## Computed minimum direct gap, mean nearest-neighbour distance and effective electron mass of crystals that contain arsenic

For each of 9 crystals that contain arsenic, the minimum direct gap, mean nearest-neighbour distance and effective electron mass were calculated with r2SCAN+D4 in VASP 6.6.1 and entered in the table below.

```
crystal     structure  minimum direct gap (eV)  mean nearest-neighbour distance (Å)  electron mass (mₑ)
Al2AsP            R3m                    2.607                                 2.38               0.319
AlGa3As3P        Amm2                    1.453                                 2.40               0.108
MgSiAs2        Pna2_1                    1.972                                 2.40               0.393
Al4As3P          Amm2                    1.746                                 2.41               0.306
GaAs         wurtzite                    1.034                                 2.44               0.059
Al5SbAs5P          Cm                    0.998                                 2.44               0.344
AlInAsP          Pmm2                    1.632                                 2.45               0.302
AlGa3SbAs3       Amm2                    0.699                                 2.47               0.108
CdAs2          I4_122                    1.173                                 2.53               0.219
```

On the whole, the mean nearest-neighbour distance is smaller where the minimum direct gap is larger. The tendency fails for CdAs2 relative to Al5SbAs5P: the minimum direct gap is larger for CdAs2 (1.173 eV, as against 0.998 eV), whereas the mean nearest-neighbour distance is larger (2.53 Å, as against 2.44 Å). No crystal in the table exceeds CdAs2 in mean nearest-neighbour distance (2.53 Å), and none falls below Al2AsP (2.38 Å).